**Computed outward shift of the neighbours, maximum shift of a host atom, defect formation energy and gap between filled and empty levels for oxygen vacancies**

For 12 oxygen vacancies, the outward shift of the neighbours, maximum shift of a host atom, defect formation energy and gap between filled and empty levels were calculated with r2SCAN using the unnamed plane-wave code and are given below.

| crystal | crystal structure | defect | mean outward shift of neighbours (Å) | max. shift of a host atom (Å) | defect formation energy (eV) | gap between filled and empty levels (eV) |
|---|---|---|---|---|---|---|
| Al5HO8 | P6_3mc | O vacancy (site 3 of 4), cell of 27 atoms | -0.04 | 0.1 | 7.41 | 3.374 |
| MgZnO2 | R-3m | O vacancy (next to 6 Mg), cell of 31 atoms | 0.02 | 0.0 | 7.30 | 0.750 |
| TaNbAl2O8 | Cm | O vacancy (site 4 of 8), cell of 35 atoms | -0.02 | 0.1 | 6.55 | 1.168 |
| ZrTi3O8 | Pm | O vacancy (site 8 of 8), cell of 23 atoms | 0.01 | 0.2 | 5.53 | 0.610 |
| Mg2ZnCdO4 | Pmm2 | O vacancy (site 2 of 4), cell of 31 atoms | -0.02 | 0.4 | 5.48 | 2.405 |
| Hf2GeSnO8 | Immm | O vacancy (next to 2 Hf and 1 Sn), cell of 35 atoms | -0.07 | 0.5 | 4.96 | 2.193 |
| MgZn5O6 | Cm | O vacancy (site 6 of 6), cell of 35 atoms | -0.14 | 0.2 | 4.62 | 2.139 |
| SnO2 | Pbcn | O vacancy, cell of 47 atoms | -0.07 | 0.2 | 4.39 | 1.587 |
| Mg2V2O7 | C2/m | O vacancy (2-fold site), cell of 32 atoms | 0.43 | 0.4 | 3.52 | 1.005 |
| GaInO3 | Cm | O vacancy (site 2 of 6), cell of 29 atoms | -0.31 | 0.4 | 2.93 | 2.381 |
| BaO | NiAs type | O vacancy, cell of 35 atoms | 0.09 | 0.1 | 0.66 | 0.432 |
| Sc2O3 | Ia-3 | O vacancy, cell of 39 atoms | 0.03 | 0.1 | 0.53 | 1.163 |

At the extremes of gap between filled and empty levels lie the O vacancy in Al5HO8, with 3.374 eV, and the O vacancy in BaO, with 0.432 eV. In most cases, the outward shift of the neighbours is smaller where the gap between filled and empty levels is larger. The trend does not hold for the O vacancy in Al5HO8 and the O vacancy in MgZn5O6. Although the gap between filled and empty levels of the O vacancy in Al5HO8 is larger (3.374 eV versus 2.139 eV), its outward shift of the neighbours, -0.04 Å, is larger than that of the O vacancy in MgZn5O6, -0.14 Å. The comparison of the O vacancy in Mg2ZnCdO4 with the O vacancy in SnO2 shows the same kind of deviation, as the O vacancy in Mg2ZnCdO4 has a larger gap between filled and empty levels, 2.405 eV compared with 1.587 eV, and nevertheless a larger outward shift of the neighbours, -0.02 Å compared with -0.07 Å. The defects considered carry no charge. Their energies are given for atoms exchanged with the pure elements.